**Calculated mean nearest-neighbour distance, density and formation energy for crystals of space group P3m1 that contain nitrogen**

10 crystals of space group P3m1 that contain nitrogen with their mean nearest-neighbour distance, density and formation energy, calculated with PBEsol in VASP. Mean atomic mass follows from the formula, not from the calculations.

```
crystal	mean nearest-neighbour distance (Å)	mean atomic mass (u)	density (g/cm³)	formation energy (eV/atom)
Ti2PbCN2	2.139	57	7.8	-0.6347
AlGa5As2N4	2.020	48	5.5	-0.2657
Ga4PN3	1.994	44	5.5	-0.3762
AlSiCN	1.850	20	3.2	-0.8615
Al5GaP3N3	2.036	28	3.2	-0.6968
ScInB2N4	1.698	30	4.8	-0.3806
ScInAs4N6	2.031	45	5.2	0.2265
In4AsN3	2.218	72	6.6	0.0736
CrRuWN3	2.049	63	11.1	-0.1982
Al2GaSb2N	2.299	64	4.6	0.1073
```

Mean atomic mass and formation energy tend to rise together in this table. An exception is CrRuWN3: its mean atomic mass is higher than that of ScInAs4N6 (63 u against 45 u), yet its formation energy is lower (-0.1982 eV/atom against 0.2265 eV/atom). The highest formation energy belongs to ScInAs4N6 at 0.2265 eV/atom, the lowest formation energy to AlSiCN at -0.8615 eV/atom. Crystals that contain arsenic (3 of them) average 0.0115 eV/atom in formation energy, against -0.4344 eV/atom for the others.